Computed band gap, density of states near the Fermi level and mean nearest-neighbour distance for crystals that contain barium

The table below lists the band gap, density of states near the Fermi level and mean nearest-neighbour distance of 14 crystals that contain barium, calculated with LAK in VASP.

| crystal | structure | band gap (eV) | DOS within 0.2 eV of the Fermi level (states/eV per atom) | mean nearest-neighbour distance (Å) |
|---|---|---|---|---|
| Ba2TaFeO6 | P4/mmm | 0.0 | 0.1 | 2.165 |
| Ba2TaSnO6 | P4/mmm | 0.0 | 0.1 | 2.232 |
| Ba2TaRuO6 | P4/mmm | 0.0 | 0.2 | 2.172 |
| BaSrTa2O6 | P4/mmm | 0.0 | 0.3 | 2.208 |
| BaTaO3 | cubic perovskite | 0.0 | 0.3 | 2.243 |
| BaSrRu2O6 | P4/mmm | 0.0 | 0.3 | 2.171 |
| BaNbO3 | cubic perovskite | 0.0 | 0.3 | 2.259 |
| Ba2NbO4 | I4/mmm | 0.0 | 0.4 | 2.252 |
| BaPbO3 | cubic perovskite | 0.0 | 0.4 | 2.356 |
| Ba2CoMoO6 | Fm-3m | 0.0 | 0.5 | 2.154 |
| BaMg2Pb | P4/mmm | 0.0 | 0.6 | 3.376 |
| BaPt5 | P6/mmm | 0.0 | 0.6 | 2.826 |
| BaMgGa | P4/nmm | 0.0 | 0.7 | 3.133 |
| Ba3InO | Pm-3m | 0.0 | 1.0 | 3.028 |

Of the crystals listed, BaMg2Pb has the largest mean nearest-neighbour distance, at 3.376 Å, and Ba2CoMoO6 has the smallest, at 2.154 Å. Across the table, the density of states near the Fermi level is usually higher where the mean nearest-neighbour distance is larger. Against this tendency, the density of states near the Fermi level of Ba2TaSnO6 is lower than that of Ba2CoMoO6, 0.1 states/eV per atom as opposed to 0.5 states/eV per atom, even though Ba2TaSnO6 has the larger mean nearest-neighbour distance of the two (2.232 Å as opposed to 2.154 Å). A similar mean nearest-neighbour distance, 2.165 Å for Ba2TaFeO6 and 2.154 Å for Ba2CoMoO6, does not imply a similar density of states near the Fermi level here, since the values are 0.1 states/eV per atom and 0.5 states/eV per atom.